Crystals of the CsCl type: Young's modulus and elastic constant C11

The following table contains calculated values of the Young's modulus and elastic constant C11 for 16 crystals of the CsCl type. The calculations were carried out in SevenNet with SevenNet-l3i5.

| crystal | Young's modulus (GPa) | C11 (GPa) |
|---|---|---|
| RuSi | 197 | 386.10 |
| TiRu | 185 | 352.88 |
| MnNi | 170 | 206.53 |
| GaRu | 97 | 265.95 |
| FeCo | 92 | 75.96 |
| TiCu | 90 | 149.24 |
| NiB | 63 | 370.04 |
| LuAu | 59 | 115.17 |
| ScAg | 53 | 83.94 |
| ScCd | 48 | 72.04 |
| SrHg | 39 | 47.97 |
| MgAg | 37 | 69.67 |
| MgPd | 35 | 98.56 |
| YIn | 24 | 59.20 |
| SrTl | 23 | 33.11 |
| InPd | 22 | 115.21 |

The Young's modulus ranges from 22 GPa for InPd to 197 GPa for RuSi. Crystals with a higher elastic constant C11 mostly have a higher Young's modulus as well. An exception is found in InPd and ScCd: InPd has the higher elastic constant C11 of the two (115.21 GPa against 72.04 GPa), yet its Young's modulus is lower than that of ScCd (22 GPa against 48 GPa).